## Calculated maximum lasting d-shell moment and maximum instantaneous d-shell moment of crystals of space group I4/mmm

The table below lists maximum lasting d-shell moment and maximum instantaneous d-shell moment for 16 crystals of space group I4/mmm, calculated with PBEsol+DMFT in w2dynamics. Keep in mind where the structures come from. They were relaxed earlier with r2SCAN. DMFT describes the paramagnet at 600 K.

```json
[
  {"crystal": "MnNi3", "max. lasting moment of a d shell (μB)": 3.43, "max. instantaneous moment of a d shell (μB)": 3.6},
  {"crystal": "TiCr2Ga5", "max. lasting moment of a d shell (μB)": 3.13, "max. instantaneous moment of a d shell (μB)": 3.5},
  {"crystal": "VCu8", "max. lasting moment of a d shell (μB)": 2.78, "max. instantaneous moment of a d shell (μB)": 3.1},
  {"crystal": "FeNi3", "max. lasting moment of a d shell (μB)": 2.51, "max. instantaneous moment of a d shell (μB)": 2.7},
  {"crystal": "VCo2Ge2", "max. lasting moment of a d shell (μB)": 2.38, "max. instantaneous moment of a d shell (μB)": 2.9},
  {"crystal": "Fe4Ni4Ir", "max. lasting moment of a d shell (μB)": 2.18, "max. instantaneous moment of a d shell (μB)": 2.6},
  {"crystal": "Fe5Ni4", "max. lasting moment of a d shell (μB)": 2.01, "max. instantaneous moment of a d shell (μB)": 2.5},
  {"crystal": "Ba3NiO4", "max. lasting moment of a d shell (μB)": 1.80, "max. instantaneous moment of a d shell (μB)": 1.9},
  {"crystal": "TaVGe", "max. lasting moment of a d shell (μB)": 0.91, "max. instantaneous moment of a d shell (μB)": 2.1},
  {"crystal": "Ta2Ru", "max. lasting moment of a d shell (μB)": 0.16, "max. instantaneous moment of a d shell (μB)": 1.5},
  {"crystal": "La2CuO4", "max. lasting moment of a d shell (μB)": 0.15, "max. instantaneous moment of a d shell (μB)": 0.7},
  {"crystal": "Ni3Sn", "max. lasting moment of a d shell (μB)": 0.14, "max. instantaneous moment of a d shell (μB)": 1.0},
  {"crystal": "NbPt2", "max. lasting moment of a d shell (μB)": 0.11, "max. instantaneous moment of a d shell (μB)": 1.7},
  {"crystal": "Nb2W", "max. lasting moment of a d shell (μB)": 0.09, "max. instantaneous moment of a d shell (μB)": 1.7},
  {"crystal": "Hf2TiC3", "max. lasting moment of a d shell (μB)": 0.04, "max. instantaneous moment of a d shell (μB)": 1.5},
  {"crystal": "InNiSn", "max. lasting moment of a d shell (μB)": 0.04, "max. instantaneous moment of a d shell (μB)": 0.9}
]
```

The maximum lasting d-shell moment and the maximum instantaneous d-shell moment tend to rise together in this table. A crystal with a larger maximum lasting d-shell moment will most often have a larger maximum instantaneous d-shell moment. A few may break the pattern. Here is a case that breaks the rule. La2CuO4 has a maximum lasting d-shell moment of 0.15 μB, Hf2TiC3 one of 0.04 μB. So the maximum lasting d-shell moment is larger for La2CuO4. Its maximum instantaneous d-shell moment is 0.7 μB, though, and that is smaller than 1.5 μB for Hf2TiC3.